Using VASP 6.6.1 with r2SCAN, we calculated the densities of states near the Fermi level of 15 crystals that contain zinc. Here are the numbers. We list the mean atomic mass for reference. It is taken from the formula rather than computed.

| crystal | structure | mean atomic mass (u) | DOS within 0.2 eV of the Fermi level (states/eV per atom) |
|---|---|---|---|
| Zn2TeSe | R-3m | 84 | 0.272 |
| Zn2C | P4_2/mnm | 48 | 0.082 |
| Zn3Ru | I4/mmm | 74 | 0.441 |
| ZnN | zinc blende | 40 | 0.751 |
| ScZn | CsCl type | 55 | 0.757 |
| ZnCd3Se4 | R-3m | 90 | 0.217 |
| Zn2CdCu | P4/mmm | 77 | 0.184 |
| TaZn2 | cubic Laves | 104 | 0.368 |
| ZnCuTe2 | P3m1 | 96 | 0.488 |
| ZnPb2TeSe2 | I4/mmm | 128 | 0.086 |
| Zn3Ag3Ge2 | Pmm2 | 83 | 0.299 |
| ZnCdO2 | P4/mmm | 52 | 0.050 |
| ZnPb2TeSe2 | Immm | 128 | 0.057 |
| ZnCd | Fd-3m | 89 | 0.337 |
| Zn2CuAg | P4/mmm | 76 | 0.234 |

In this table there is no clear relation between the density of states near the Fermi level and the mean atomic mass. On average, the density of states near the Fermi level is 0.158 states/eV per atom for the 4 crystals that contain selenium and 0.363 states/eV per atom for all others. For the density of states near the Fermi level, the range runs from 0.050 states/eV per atom for ZnCdO2 up to 0.757 states/eV per atom for ScZn.